### Crystals of space group P4/nmm: calculated longitudinal speed of sound and lattice parameter a

For 11 crystals of space group P4/nmm I computed longitudinal speed of sound and lattice parameter a at the PET-MAD-S 1.6+D3(BJ) level in UPET. The table gives the values.

```
crystal  longitudinal speed of sound (km/s)  a (Å)
YScN2                                  8.17  3.332
ZrSiSe                                 5.50  3.602
Li6SbAs                                5.00  4.405
HfSiSe                                 4.77  3.562
NaLiSe                                 4.50  4.460
BaZnPF                                 4.50  4.116
BaZnAsF                                4.03  4.198
BaLiTeF                                3.86  4.458
KNaSe                                  3.78  5.048
BaZnSbF                                3.67  4.411
NaAgSe                                 3.36  4.594
```

On the whole, a higher longitudinal speed of sound goes with a smaller lattice parameter a in this table. An exception is Li6SbAs: its longitudinal speed of sound (5.00 km/s) is higher than that of BaZnPF (4.50 km/s), yet its lattice parameter a (4.405 Å) is larger than that of BaZnPF (4.116 Å).

I record a further deviation for NaLiSe relative to BaZnSbF: the longitudinal speed of sound of NaLiSe (4.50 km/s) is higher than that of BaZnSbF (3.67 km/s), whereas the lattice parameter a of NaLiSe (4.460 Å) is larger than that of BaZnSbF (4.411 Å). Down the group, the longitudinal speed of sound drops from one member to the next: BaZnPF 4.50 km/s, BaZnAsF 4.03 km/s, BaZnSbF 3.67 km/s. I find the highest longitudinal speed of sound for YScN2 (8.17 km/s) and the lowest for NaAgSe (3.36 km/s).